# Calculated mean nearest-neighbour distance, surface energy, band gap and work function for films that contain zinc

All values in this table were calculated with PBE, using VASP. It covers the mean nearest-neighbour distance, surface energy, band gap and work function of 18 films that contain zinc.

| crystal | crystal structure | film | mean nearest-neighbour distance (Å) | surface energy (J/m²) | band gap (eV) | work function (eV) |
|---|---|---|---|---|---|---|
| ZnIr2B2(101) | I4/mmm | 11.6 Å | 2.209 | 2.15 | 0.0 | 4.58 |
| ZnFeCo2(110) | P4/mmm | 6.1 Å | 2.418 | 1.98 | 0.0 | 4.78 |
| Ti2Zn(110) | I4/mmm | 10.6 Å | 2.723 | 1.86 | 0.0 | 4.23 |
| TiZn(110) | CsCl type | 8.8 Å | 2.737 | 1.82 | 0.0 | 4.57 |
| ZnNi2Cu(110) | Heusler | 8.1 Å | 2.459 | 1.59 | 0.0 | 4.72 |
| ZnIr2Si2(0001) | P-3m1 | 11.0 Å | 2.433 | 1.30 | 0.0 | 5.06 |
| LaZnNi(10-10) | P-62m | 6.3 Å | 2.688 | 1.12 | 0.0 | 2.72 |
| ZnCo(10-10) | NiAs type | 9.0 Å | 2.466 | 1.10 | 0.0 | 4.46 |
| ScZn3(0001) | P6_3/mmc | 4.4 Å | 2.705 | 1.08 | 0.0 | 4.18 |
| YZn4Au(11-20) | P6/mmm | 6.6 Å | 2.727 | 0.99 | 0.0 | 4.07 |
| ScZn2(001) | I4_1/amd | 17.7 Å | 2.747 | 0.90 | 0.0 | 3.50 |
| Zn3Ag(11-20) | P-6m2 | 5.7 Å | 2.535 | 0.76 | 0.0 | 4.26 |
| LiZn(111) | Fd-3m | 7.1 Å | 2.576 | 0.72 | 0.0 | 2.91 |
| ZnRuB4(110) | Pmm2 | 4.9 Å | 1.834 | 0.69 | 0.0 | 4.41 |
| ZnCuSn(110) | Fmmm | 9.1 Å | 2.586 | 0.64 | 0.0 | 4.26 |
| Li2Zn(11-20) | R3m | 8.5 Å | 2.598 | 0.46 | 0.0 | 2.64 |
| ZnIn2(101) | I4/mcm | 6.6 Å | 2.873 | 0.44 | 0.0 | 4.05 |
| ZnCuS2(010) | Pmc2_1 | 6.5 Å | 2.252 | 0.41 | 0.0 | 5.76 |

The largest mean nearest-neighbour distance in the table belonged to ZnIn2(101), at 2.873 Å, and the smallest to ZnRuB4(110), at 1.834 Å. As a rule, where the mean nearest-neighbour distance was larger, the work function was smaller.

Against the tendency, TiZn(110) shows a larger mean nearest-neighbour distance than LiZn(111) (2.737 Å vs. 2.576 Å), while its work function is larger (4.57 eV vs. 2.91 eV). The tendency also failed for ZnNi2Cu(110) compared with ZnRuB4(110). The mean nearest-neighbour distance was larger for ZnNi2Cu(110), at 2.459 Å against 1.834 Å for ZnRuB4(110), and yet the work function of ZnNi2Cu(110), at 4.72 eV, was larger than the 4.41 eV of ZnRuB4(110). A pair with almost equal mean nearest-neighbour distance but distinct work function was Zn3Ag(11-20) and LiZn(111): 2.535 Å and 2.576 Å, against 4.26 eV and 2.91 eV.